Films that contain nickel compared by maximum atomic spin moment, density of states near the Fermi level and work function

For 9 films that contain nickel, the following table gives the maximum atomic spin moment, density of states near the Fermi level and work function as calculated with r2SCAN+rVV10 in the unnamed plane-wave code. The crystal structures had been relaxed beforehand with PBE.

| crystal | crystal structure | film | max. spin moment of an atom (μB) | DOS within 0.2 eV of the Fermi level (states/eV per atom) | work function (eV) |
|---|---|---|---|---|---|
| FeNi(101) | P4/mmm | 6.2 Å | 3.09 | 0.80 | 4.977 |
| MnCo2Ni(110) | Pmm2 | 6.1 Å | 3.79 | 0.82 | 4.824 |
| Fe3Co2Ni(11-20) | P-3m1 | 4.0 Å | 3.15 | 0.58 | 4.812 |
| Ga2Fe3Ni3(111) | – | 8 Å, Ni at the surface | 2.81 | 0.49 | 4.811 |
| Fe3CoNiPd(010) | Amm2 | 7.4 Å | 3.22 | 0.83 | 4.614 |
| FeCoNi(11-20) | P3m1 | 6.3 Å | 3.18 | 0.86 | 4.263 |
| HfFe2Ni2As2(001) | – | 8 Å, Fe at the surface | 2.96 | 0.70 | 4.251 |
| Fe2CoNi(010) | Cm | 6.3 Å | 3.15 | 0.71 | 4.248 |
| Fe4Ni(110) | I4/m | 13.5 Å | 3.19 | 0.76 | 3.970 |

If you sort the crystals by density of states near the Fermi level, the maximum atomic spin moment generally climbs along with it, if not at every single step. Not every crystal fits, though. FeCoNi(11-20) has a higher density of states near the Fermi level than MnCo2Ni(110) (0.86 states/eV per atom against 0.82 states/eV per atom), yet a smaller maximum atomic spin moment (3.18 μB against 3.79 μB). Of all the crystals in the table, FeCoNi(11-20) has the highest density of states near the Fermi level at 0.86 states/eV per atom, while Ga2Fe3Ni3(111) has the lowest density of states near the Fermi level at 0.49 states/eV per atom.